Listed below are the minimum direct gaps of 8 crystals of space group I-4m2, as calculated with PBE0@PBE in GPAW 26.7.0. The geometries come from an earlier relaxation with PBEsol. Of the listed quantities, only the mean atomic mass is not a calculated result, since the formula fixes it.

<table>
<tr><th>crystal</th><th>minimum direct gap (eV)</th><th>mean atomic mass (u)</th></tr>
<tr><td>YTaSi2O8</td><td>6.437</td><td>37.83</td></tr>
<tr><td>Cd3SeS2</td><td>2.476</td><td>80.05</td></tr>
<tr><td>Zn3Te2S</td><td>2.730</td><td>80.57</td></tr>
<tr><td>TaAlO4</td><td>5.099</td><td>45.32</td></tr>
<tr><td>Al2InAsP2</td><td>3.155</td><td>50.94</td></tr>
<tr><td>Al3Sb2As</td><td>2.178</td><td>66.56</td></tr>
<tr><td>ZrHfS4</td><td>2.284</td><td>66.33</td></tr>
<tr><td>MgZn2S3</td><td>4.382</td><td>41.87</td></tr>
</table>

Across the table, a smaller minimum direct gap is mostly found in crystals whose mean atomic mass is higher. One exception is Zn3Te2S: its mean atomic mass is higher than that of Al3Sb2As (80.57 u against 66.56 u), yet its minimum direct gap is larger, at 2.730 eV against 2.178 eV. The largest minimum direct gap in the table belongs to YTaSi2O8, at 6.437 eV, and the smallest to Al3Sb2As, at 2.178 eV.